How crystals of space group P2/m that contain sulfur differ in lattice parameter b and volume per atom

For 7 crystals of space group P2/m that contain sulfur, the lattice parameter b and volume per atom shown below come from calculations with HSE06, run in VASP 6.6.1.

\begin{tabular}{lrr}
\hline
crystal & b (Å) & volume per atom (Å³) \\
\hline
Pb4TeSeS2 & 4.35 & 29.164 \\
ScInAg2S4 & 3.82 & 23.787 \\
ScAg2BiS4 & 3.88 & 21.033 \\
Ca2Mg4Se3S3 & 3.89 & 20.743 \\
ScAg2SbS4 & 3.84 & 20.411 \\
ScAg2AsS4 & 3.73 & 19.218 \\
InAgSO & 3.52 & 17.780 \\
\hline
\end{tabular}

Looking at lattice parameter b alone, Pb4TeSeS2 leads with 4.35 Å, and InAgSO trails with 3.52 Å. By and large, the larger the volume per atom, the larger the lattice parameter b. The tendency has exceptions, among them ScInAg2S4 and Ca2Mg4Se3S3. Although the volume per atom of ScInAg2S4 is larger, at 23.787 Å³ against 20.743 Å³, its lattice parameter b is smaller: 3.82 Å against 3.89 Å. Consider ScAg2AsS4 3.73 Å, ScAg2SbS4 3.84 Å, ScAg2BiS4 3.88 Å. Each step replaces one element by the one below it in the periodic table, and each step raises the lattice parameter b.

Calculations of this kind cannot tell whether all of these crystals can actually be made, and some of them exist only on paper.